The 10 crystals that contain aluminium in the table below were treated with PBE in VASP, and their calculated mean nearest-neighbour distance, effective hole mass and density are listed. The mean atomic mass is not a calculated quantity but follows directly from the chemical formula.

| crystal | structure | mean nearest-neighbour distance (Å) | hole mass (mₑ) | density (g/cm³) | mean atomic mass (u) |
|---|---|---|---|---|---|
| AlInCu2O4 | P2/m | 1.910 | 1.2 | 5.664 | 41.6 |
| LaAl2BiO6 | P4/nbm | 2.033 | 1.0 | 7.463 | 49.8 |
| AlGaS3 | R3c | 2.398 | 0.6 | 3.542 | 38.6 |
| Al4InBN6 | P3m1 | 1.839 | 0.8 | 4.094 | 26.5 |
| YAl5N6 | P2/m | 2.047 | 0.5 | 4.451 | 25.7 |
| Al2TeO6 | Cmmm | 1.891 | 2.6 | 5.074 | 30.8 |
| AlIn2N3 | P3m1 | 2.035 | 0.2 | 5.819 | 49.8 |
| Al7InN8 | P3m1 | 1.915 | 0.8 | 3.842 | 26.0 |
| Al2Ga5N7 | R-3m | 2.101 | 0.7 | 6.337 | 35.8 |
| YAl3N4 | C2/m | 2.034 | 0.5 | 4.487 | 28.2 |

Of the crystals considered, Al2TeO6 has the largest effective hole mass, at 2.6 mₑ, whereas AlIn2N3, at 0.2 mₑ, has the smallest. Crystals with a larger mean nearest-neighbour distance generally have a smaller effective hole mass. This tendency is not without exceptions. AlGaS3 has a larger mean nearest-neighbour distance than AlIn2N3 (2.398 Å against 2.035 Å), yet its effective hole mass is larger (0.6 mₑ against 0.2 mₑ). With mean nearest-neighbour distances of 1.910 Å and 1.891 Å, AlInCu2O4 and Al2TeO6 are nearly matched, but the effective hole mass of AlInCu2O4 is 1.2 mₑ and that of Al2TeO6 is 2.6 mₑ.